## Calculated gap between filled and empty levels and substitution energy of oxygen-doped crystals

The following table contains calculated values of the gap between filled and empty levels and substitution energy for 6 oxygen-doped crystals. The calculations were carried out in the unnamed plane-wave code with rVV10.

| crystal | crystal structure | defect | gap between filled and empty levels (eV) | substitution energy (eV) |
|---|---|---|---|---|
| InSbS | C2/m | O-doped, cell of 36 atoms | 0.57 | −0.988 |
| C | P6_3/mmc | O-doped, cell of 36 atoms | 0.00 | 2.882 |
| MnCl2 | R-3m | O-doped, cell of 36 atoms | 0.52 | −0.106 |
| BN | P-6m2 | O-doped, cell of 48 atoms | 0.00 | 1.332 |
| GeSe | Pnma | O-doped, cell of 32 atoms | 0.96 | −1.449 |
| WMo3S8 | P-6m2 | O-doped, cell of 36 atoms | 0.74 | −1.299 |

A higher substitution energy tends to go with a smaller gap between filled and empty levels in this table.